The following table contains calculated values of Fermi velocity, formation energy and density of states near the Fermi level for 9 crystals of space group I4/mmm. The calculations were carried out in ABINIT with LDA. The column of mean atomic mass was not produced by the calculations. It is simply worked out from the formula.

\begin{tabular}{lrrrr}
\hline
crystal & mean Fermi velocity (×10⁵ m/s) & mean atomic mass (u) & formation energy (eV/atom) & DOS within 0.2 eV of the Fermi level (states/eV per atom) \\
\hline
AlAu2 & 11.58 & 140.31 & -0.38 & 0.2 \\
Pt2Si & 10.69 & 139.41 & -0.75 & 0.2 \\
Au2Sn & 11.44 & 170.88 & -0.10 & 0.3 \\
InAu2 & 11.11 & 169.59 & -0.16 & 0.3 \\
NbSi2 & 6.65 & 49.69 & -0.53 & 0.3 \\
BePd2 & 8.17 & 73.95 & -0.52 & 0.3 \\
Ni2Si & 6.78 & 48.49 & -0.46 & 0.4 \\
HfPd2 & 4.42 & 130.44 & -0.86 & 0.6 \\
ZrPd2 & 4.18 & 101.35 & -0.78 & 0.6 \\
\hline
\end{tabular}

It can be seen that formation energy and Fermi velocity mostly rise together: the crystals with a higher formation energy usually have a higher Fermi velocity. The trend does not hold everywhere. Compared with Pt2Si, Ni2Si has a higher formation energy (-0.46 eV/atom against -0.75 eV/atom), but its Fermi velocity is lower (6.78 ×10⁵ m/s against 10.69 ×10⁵ m/s). For the 3 crystals that contain gold, the Fermi velocity averages 11.38 ×10⁵ m/s. The remaining crystals average 6.81 ×10⁵ m/s.